For 10 crystals that contain tellurium I calculated the density, minimum direct gap and maximum zone-centre phonon frequency without LO shift with PBE+D3(BJ), using the unnamed code. The results are in the table below.

```
crystal             density (g/cm³)  minimum direct gap (eV)  max. phonon at Γ, no LO shift (cm⁻¹)
CdMoTeO6 (P-42_1m)            5.626                    3.236                                938.77
La4Te3S3 (R3m)                5.307                    0.967                                242.48
Bi2Te3 (R-3m)                 7.904                    0.262                                140.62
GaInTeSe (Cm)                 5.346                    0.306                                267.92
W2TeS3 (Pmn2_1)               8.528                    1.165                                411.95
Bi2Sb2Te3Se3 (Cm)             7.121                    0.211                                172.52
CdPbTeSe (R3m)                6.195                    1.019                                176.40
In8Te2Se3S3 (P3m1)            5.313                    0.243                                254.85
Bi4Te3S3 (R3m)                7.481                    0.300                                234.83
CrTeO6 (Pm)                   3.953                    1.233                               1033.55
```

On the whole, maximum zone-centre phonon frequency without LO shift rises with minimum direct gap in this table, with some exceptions. One case against the trend: for CdPbTeSe the minimum direct gap is 1.019 eV and the maximum zone-centre phonon frequency without LO shift is 176.40 cm⁻¹, for In8Te2Se3S3 the minimum direct gap is 0.243 eV and the maximum zone-centre phonon frequency without LO shift is 254.85 cm⁻¹. The larger minimum direct gap here comes with the lower maximum zone-centre phonon frequency without LO shift.